**Crystals that contain sulfur: elastic constant C12 and elastic constant C11**

I calculated the elastic constant C12 and elastic constant C11 of 19 crystals that contain sulfur with PET-OMAD-S, using UPET 0.3.1, and the table lists the results. Of the quantities listed, only the mean atomic mass is not a calculated value, because it is given by the formula.

| crystal | structure | C12 (GPa) | C11 (GPa) | mean atomic mass (u) |
|---|---|---|---|---|
| Hg3Pb3TeSe2S3 | P31m | 21.8 | 43 | 134 |
| HgBiS2 | P3m1 | 27.1 | 36 | 118 |
| CuAgHgPbS4 | I-4 | 55.2 | 73 | 88 |
| Cd4HgS5 | I-4m2 | 38.6 | 87 | 81 |
| ZnCd2HgS4 | P-4m2 | 37.0 | 96 | 77 |
| Zn6Te3SeS2 | P-4m2 | 24.5 | 105 | 77 |
| Ba2CaReS6 | I4/m | 44.5 | 74 | 69 |
| Sn2SeS3 | R-3m | 21.4 | 79 | 69 |
| BeHgS2 | P6_3mc | 45.2 | 91 | 68 |
| TiMoSeS | P3m1 | 94.0 | 239 | 64 |
| Ba3Sc2S6 | I4/mmm | 44.2 | 90 | 63 |
| TaCu3S4 | P-43m | 16.1 | 93 | 62 |
| MgCdSeS | R3m | 44.0 | 119 | 62 |
| SrS | rock salt | 18.6 | 117 | 60 |
| Ti2Ge2SeS | P4mm | 93.9 | 201 | 59 |
| Zn5CdS6 | P3m1 | 53.8 | 110 | 53 |
| Sc2GeS4 | I-4m2 | 37.5 | 169 | 42 |
| Mg5SeS4 | R3m | 42.7 | 81 | 33 |
| Al4P2S3 | P-6m2 | 84.9 | 166 | 30 |

No crystal here exceeds the elastic constant C11 of TiMoSeS, which is 239 GPa, and none falls below that of HgBiS2, which is 36 GPa. On the whole, the mean atomic mass is lower where the elastic constant C11 is higher. Compare TiMoSeS and Mg5SeS4. Although the elastic constant C11 of TiMoSeS (239 GPa) is higher than that of Mg5SeS4 (81 GPa), the mean atomic mass of TiMoSeS (64 u) is higher than that of Mg5SeS4 (33 u). Taking only the 6 crystals that contain mercury, I get a mean elastic constant C11 of 71 GPa. For the rest the mean is 126 GPa.